### Worked example: distance to the site's neighbours and change in volume per atom of point defects in crystals that contain titanium

Let us work through a set of 9 point defects in crystals that contain titanium. Their distance to the site's neighbours and change in volume per atom were calculated with UPET 0.3.1 at the PET-MAD-S 1.6 level and are listed below.

\begin{tabular}{lrrrr}
\hline
crystal & crystal structure & defect & mean distance to neighbours (Å) & change in volume (\%) \\
\hline
ZrTiC2 & R-3m & Hf-doped, cell of 28 atoms & 2.3030 & -0.418 \\
ZrTiN2 & C2/m & 16.7\% Hf & 2.2151 & -0.405 \\
TiN & rock salt & W-doped, cell of 32 atoms & 2.1467 & 0.042 \\
TiTa2AlC2 & P3m1 & 25\% Nb & 2.1540 & 0.183 \\
ZrHf2TiN4 & Cmmm & 25\% O & 2.3122 & 0.345 \\
TiTaSi4 & Amm2 & 5\% Ge & 2.6141 & 0.621 \\
Ti4Co7Ge6 & Im-3m & 8.33\% Sb & 2.4794 & 1.765 \\
TiTaSi2Ge2 & C2 & 8.33\% In & 2.8182 & 1.978 \\
Ti2W5 & Fmmm & 25\% Zr & 2.8254 & 2.117 \\
\hline
\end{tabular}

There is a clear tendency here: where the change in volume per atom is larger, the distance to the site's neighbours is usually larger too. Compare W-doped TiN and Hf-doped ZrTiC2. W-doped TiN has the larger change in volume per atom, 0.042 % against −0.418 %. But its distance to the site's neighbours, 2.1467 Å, is smaller than the 2.3030 Å of Hf-doped ZrTiC2.